**Aluminium-doped crystals: distance to the site's neighbours and change in volume per atom**

This table holds calculated distance to the site's neighbours and change in volume per atom for 18 aluminium-doped crystals. The calculations used PBEsol as implemented in the unnamed code.

\begin{tabular}{lrrrr}
\hline
crystal & crystal structure & defect & mean distance to neighbours (Å) & change in volume (\%) \\
\hline
GaIn & CsCl type & Al-doped, cell of 32 atoms & 3.04 & -0.14 \\
In4Sn3Pb & I-42m & Al-doped, cell of 32 atoms & 2.96 & -1.33 \\
Ti2Sn & P6\_3/mmc & Al-doped, cell of 36 atoms & 2.85 & -0.74 \\
Ti2Si3Ge & C222 & Al-doped, cell of 24 atoms & 2.85 & 1.06 \\
Ir4SiGe3 & R3 & Al-doped, cell of 32 atoms & 2.79 & 0.29 \\
MoSiSn & P3\_212 & Al-doped, cell of 27 atoms & 2.70 & -1.35 \\
Ru & hcp & Al-doped, cell of 36 atoms & 2.69 & 0.19 \\
SnP & rock salt & Al-doped, cell of 32 atoms & 2.62 & -1.46 \\
Ni6Pt2Si3Ge & Pm & Al-doped, cell of 24 atoms & 2.56 & 0.15 \\
FeCoNi & I4mm & Al-doped, cell of 27 atoms & 2.50 & 0.47 \\
Si2Sn & P3m1 & Al-doped, cell of 48 atoms & 2.48 & 0.34 \\
Ge15Sn & P3m1 & Al-doped, cell of 48 atoms & 2.47 & 0.00 \\
FeCu2SnS4 & Fmm2 & Al-doped, cell of 32 atoms & 2.29 & -1.65 \\
ScZnInO4 & R3m & Al-doped, cell of 28 atoms & 2.02 & -2.92 \\
Mg3MnO4 & C2/m & Al-doped, cell of 48 atoms & 1.98 & -0.76 \\
Si5SnC6 & P3m1 & Al-doped, cell of 48 atoms & 1.97 & -1.60 \\
Fe3O4 & Fd-3m & Al-doped, cell of 28 atoms & 1.92 & -0.46 \\
SiGe5N8 & Pm & Al-doped, cell of 28 atoms & 1.86 & 0.30 \\
\hline
\end{tabular}

The distance to the site's neighbours and the change in volume per atom show no consistent connection here. Al-doped SiGe5N8 sits at the bottom in distance to the site's neighbours with 1.86 Å. Al-doped GaIn sits at the top with 3.04 Å.